For 18 crystals that contain selenium we collect here the band gaps, obtained from calculations with LDA in the unnamed code. The mean atomic mass column needs no calculation, since it is fixed by the formula of each crystal.

\begin{tabular}{lrrr}
\hline
crystal & structure & band gap (eV) & mean atomic mass (u) \\
\hline
MnSe & zinc blende & 0.00 & 67.0 \\
Ni3Se4 & C2/m & 0.00 & 70.3 \\
FeSe2 & Pnnm & 0.31 & 71.3 \\
GaSe & P6\_3/mmc & 0.85 & 74.3 \\
GaSe & P-6m2 & 0.79 & 74.3 \\
Ga2Se3 & Cc & 1.06 & 75.3 \\
GeSe & rock salt & 0.34 & 75.8 \\
SnSeS & P3m1 & 0.58 & 76.6 \\
YSe & rock salt & 0.00 & 83.9 \\
MoSe2 & P6\_3/mmc & 0.75 & 84.6 \\
In2Se3 & P6\_1 & 0.87 & 93.3 \\
InSe & P6\_3/mmc & 0.30 & 96.9 \\
Cd2TeSe & P-4m2 & 0.34 & 107.8 \\
HgCdSe2 & R3m & 0.00 & 117.7 \\
Bi2Se3 & R-3m & 0.03 & 131.0 \\
HgSe & zinc blende & 0.00 & 139.8 \\
HgSe & P3\_221 & 0.53 & 139.8 \\
PbSe & Pm-3m & 0.00 & 143.1 \\
\hline
\end{tabular}

Knowing the mean atomic mass of a crystal here tells us little about its band gap, since the two do not appear to be related in any clear way. With a mean atomic mass of 83.9 u for YSe and 84.6 u for MoSe2, the two crystals are close in this respect, but their band gap values of 0.00 eV and 0.75 eV are clearly apart.